This table gives calculated values, not measured ones: the mean nearest-neighbour distance and density of states near the Fermi level of 11 crystals that contain zinc, obtained with r2SCAN in GPAW. The mean atomic mass column derives from the formula of each crystal, not from the calculations.

| crystal | structure | mean atomic mass (u) | mean nearest-neighbour distance (Å) | DOS within 0.2 eV of the Fermi level (states/eV per atom) |
|---|---|---|---|---|
| BaZn | CsCl type | 101 | 3.547 | 0.730 |
| ZnIn | CsCl type | 90 | 2.990 | 0.385 |
| ScZn | CsCl type | 55 | 2.887 | 0.762 |
| HfZn3 | Cu3Au type | 94 | 2.831 | 0.576 |
| ZnAl2 | P-3m1 | 40 | 2.793 | 0.328 |
| ZrZn3 | I4/mmm | 72 | 2.753 | 0.341 |
| ZrZn3 | Fm-3m | 72 | 2.747 | 0.300 |
| VZn3 | Cu3Au type | 62 | 2.680 | 0.472 |
| LiZn2Pt | Heusler | 83 | 2.618 | 0.290 |
| Zn2Al3 | P-3m1 | 42 | 2.575 | 0.366 |
| ZnO | CsCl type | 41 | 2.295 | 0.048 |

Ranking the crystals by density of states near the Fermi level and by mean nearest-neighbour distance gives broadly similar orders, with a higher density of states near the Fermi level usually meaning a larger mean nearest-neighbour distance. The tendency does not hold between VZn3 and ZnAl2: the density of states near the Fermi level is 0.472 states/eV per atom for VZn3 and 0.328 states/eV per atom for ZnAl2, but the mean nearest-neighbour distance is 2.680 Å for VZn3 and 2.793 Å for ZnAl2, so VZn3 has the smaller mean nearest-neighbour distance. Zn2Al3 and ZrZn3 (Fm-3m) also depart from the tendency: Zn2Al3 has the higher density of states near the Fermi level (0.366 states/eV per atom against 0.300 states/eV per atom), yet its mean nearest-neighbour distance is smaller (2.575 Å against 2.747 Å).